# Table: electron affinity, band gap and surface energy for films that contain carbon

Below are calculated electron affinity, band gap and surface energy for 6 films that contain carbon. The method throughout is r2SCAN+D3(BJ), and the code is the unnamed code.

<table>
<tr><th>crystal</th><th>crystal structure</th><th>film</th><th>electron affinity (eV)</th><th>band gap (eV)</th><th>surface energy (J/m²)</th></tr>
<tr><td>CO2(001)</td><td>P4_12_12</td><td>8.5 Å</td><td>3.10</td><td>6.3</td><td>−0.409</td></tr>
<tr><td>ZnCN2(110)</td><td>I-42d</td><td>9.3 Å</td><td>2.72</td><td>3.6</td><td>0.514</td></tr>
<tr><td>RbSrCO3F(11-20)</td><td>P-6m2</td><td>13.2 Å</td><td>1.25</td><td>4.3</td><td>0.604</td></tr>
<tr><td>CdCN2(11-20)</td><td>R-3m</td><td>12.3 Å</td><td>2.51</td><td>2.6</td><td>0.713</td></tr>
<tr><td>Ag2CO3(001)</td><td>P2_1/m</td><td>14.8 Å</td><td>5.37</td><td>1.1</td><td>0.720</td></tr>
<tr><td>SiC(100)</td><td>C2/m</td><td>10.0 Å</td><td>3.36</td><td>1.0</td><td>1.574</td></tr>
</table>

Where the band gap is larger, the surface energy is usually lower. An exception to watch for is RbSrCO3F(11-20). Its band gap of 4.3 eV is above the 3.6 eV of ZnCN2(110), and still its surface energy (0.604 J/m²) is higher than that of ZnCN2(110) (0.514 J/m²). No crystal in the table has a band gap above that of CO2(001) (6.3 eV) or below that of SiC(100) (1.0 eV).